Density and maximum zone-centre phonon frequency without LO shift of crystals of space group Cm

The table below lists the density and maximum zone-centre phonon frequency without LO shift of 7 crystals of space group Cm, calculated with PET-OMAD-S in UPET. Unlike the other columns, the mean atomic mass is taken from the formula rather than from the calculations.

| crystal | density (g/cm³) | max. phonon at Γ, no LO shift (cm⁻¹) | mean atomic mass (u) |
|---|---|---|---|
| Zr3Hf5N8 | 11.514 | 561 | 79.89 |
| Al3B3Sb2N4 | 4.157 | 1172 | 34.41 |
| Al2GaIn2P5 | 3.798 | 422 | 50.82 |
| Al3B3As2N4 | 3.161 | 1357 | 26.60 |
| Zn2Cd3Se3S2 | 5.258 | 310 | 76.90 |
| In4B2Sb2AsP3 | 5.889 | 762 | 74.36 |
| Si5SnC2 | 3.638 | 734 | 35.39 |

In terms of maximum zone-centre phonon frequency without LO shift, Al3B3As2N4 comes out on top with 1357 cm⁻¹, and Zn2Cd3Se3S2 at the bottom with 310 cm⁻¹. Mean atomic mass and maximum zone-centre phonon frequency without LO shift run roughly against each other: the crystals with a higher mean atomic mass mostly have a lower maximum zone-centre phonon frequency without LO shift. An exception is found for Zr3Hf5N8 and Al2GaIn2P5: Zr3Hf5N8 has the higher mean atomic mass of the two (79.89 u against 50.82 u), yet its maximum zone-centre phonon frequency without LO shift is higher (561 cm⁻¹ against 422 cm⁻¹). When only the 3 crystals that contain boron are considered, the mean maximum zone-centre phonon frequency without LO shift is 1097 cm⁻¹. The rest average 507 cm⁻¹.

Calculations of this kind do not show whether all of these crystals can actually be made, and some of them exist only on paper.